**Films that contain lead: electron affinity, ionisation energy and minimum direct gap**

For 9 films that contain lead, the electron affinity, ionisation energy and minimum direct gap were obtained from MS2 calculations carried out with VASP 6.6.1, and the results are collected in the following table. Before the calculations, the structures were relaxed with PBEsol.

```
crystal            crystal structure                    film  electron affinity (eV)  ionisation energy (eV)  minimum direct gap (eV)
SnPb5Se6(010)                   C2/m                  12.9 Å                   3.703                   4.346                    0.658
Mg2PbSe3(001)                      –  9 Å, Mg at the surface                   4.502                   5.094                    0.901
PbSe(001)                          –  9 Å, Pb at the surface                   3.665                   4.580                    0.915
GePb4Te4Se(11-20)                R3m                   8.8 Å                   3.952                   4.774                    0.917
GePbSeS(010)                  Pmn2_1                  11.5 Å                   2.782                   3.555                    0.931
Sr2PbSe3(001)                      –  9 Å, Sr at the surface                   2.718                   4.066                    1.349
Ba2PbSe3(001)                      –  9 Å, Ba at the surface                   2.294                   3.677                    1.383
Pb5SeS4(11-20)                  R-3m                   4.2 Å                   3.036                   4.930                    1.900
WPbO4(001)                    I4_1/a                   6.0 Å                   3.471                   6.162                    2.789
```

As a rule, those crystals whose electron affinity is larger have a minimum direct gap that is smaller. Not every crystal fits. WPbO4(001) has a larger electron affinity than Sr2PbSe3(001) (3.471 eV against 2.718 eV), but a larger minimum direct gap (2.789 eV against 1.349 eV). The minimum direct gap ranges from 0.658 eV for SnPb5Se6(010) to 2.789 eV for WPbO4(001).